For 7 crystals that contain iodine, the following table gives the band gap, bulk modulus and mean nearest-neighbour distance as calculated with PBE+D3(BJ) in the unnamed plane-wave code.

| crystal | structure | band gap (eV) | bulk modulus (GPa) | mean nearest-neighbour distance (Å) |
|---|---|---|---|---|
| NaInI4 | P3m1 | 0.00 | 21.6 | 3.09 |
| Cd2AsI | R3m | 0.00 | 26.5 | 2.68 |
| Cd2AsI | P3m1 | 0.00 | 26.9 | 2.68 |
| InCuI4 | P2/m | 0.00 | 20.6 | 2.86 |
| LaY3I4O4 | I4mm | 3.41 | 34.8 | 2.62 |
| WPI | P6_3mc | 0.00 | 76.4 | 2.55 |
| LaIO | P4/nmm | 3.17 | 32.2 | 2.75 |

Of all the crystals in the table, NaInI4 has the largest mean nearest-neighbour distance at 3.09 Å, while WPI has the smallest mean nearest-neighbour distance at 2.55 Å. On the whole, crystals with a larger mean nearest-neighbour distance have a lower bulk modulus, though not every pair follows this. LaIO goes against this: its mean nearest-neighbour distance is larger than that of Cd2AsI (R3m) (2.75 Å against 2.68 Å), yet its bulk modulus is higher (32.2 GPa against 26.5 GPa).